The table lists the densities of 9 crystals that contain oxygen, calculated with PBEsol in VASP 6.6.1. The mean atomic mass is derived from the formula of each crystal and is not a calculated quantity.

| crystal | density (g/cm³) | mean atomic mass (u) |
|---|---|---|
| BaTiO3 (Cm) | 6.0 | 46.64 |
| ZnO (rock salt) | 6.9 | 40.69 |
| ZnWO4 (P2/c) | 7.9 | 52.20 |
| HfO2 (R3) | 10.9 | 70.16 |
| SnSiO4 (P-42_1m) | 5.9 | 35.13 |
| MgZn2O3 (P-3m1) | 5.9 | 33.84 |
| SnO2 (Pnnm) | 6.8 | 50.24 |
| TaO2 (P4_2/mnm) | 10.1 | 70.98 |
| PbO (Pbcm) | 9.6 | 111.60 |

Crystals with a higher mean atomic mass tend to have a higher density. The tendency does not hold for PbO and HfO2. The mean atomic mass of PbO is higher, 111.60 u against 70.16 u, but its density, 9.6 g/cm³, is lower than that of HfO2, 10.9 g/cm³. The lower density of PbO compared with HfO2, despite its heavier atoms, follows from the larger volume per atom: 19.2 Å³ for PbO and 10.7 Å³ for HfO2.